For 13 crystals of space group P3m1, we calculated the densities of states near the Fermi level with PBEsol in CP2K, and the results are listed in the table. The mean atomic mass in the table is not a calculated result. It follows directly from the chemical formula.

```
crystal,DOS within 0.2 eV of the Fermi level (states/eV per atom),mean atomic mass (u)
ZrTiVN3,0.486,38.7
ZrSi3Ge2C2,0.336,43.1
Al2GaCu2,0.301,50.2
TiMoN,0.393,52.6
CdCu3Se2S2,0.666,65.6
NbMoN,0.606,67.6
TaMo2CN2,0.321,68.8
In2Ni2Ag,0.577,91.0
CaGaAgSb2,0.298,92.2
GaInSbAs,0.123,95.3
In2Ni2Au,0.521,108.8
In2NiAu,0.503,121.3
GePb,0.403,139.9
```

If we sort the table by density of states near the Fermi level, CdCu3Se2S2 comes out on top with 0.666 states/eV per atom and GaInSbAs at the bottom with 0.123 states/eV per atom. The mean atomic mass and the density of states near the Fermi level of these crystals do not follow each other in any clear way. The 3 crystals that contain gallium have a mean density of states near the Fermi level of 0.241 states/eV per atom. For the others the mean is 0.481 states/eV per atom.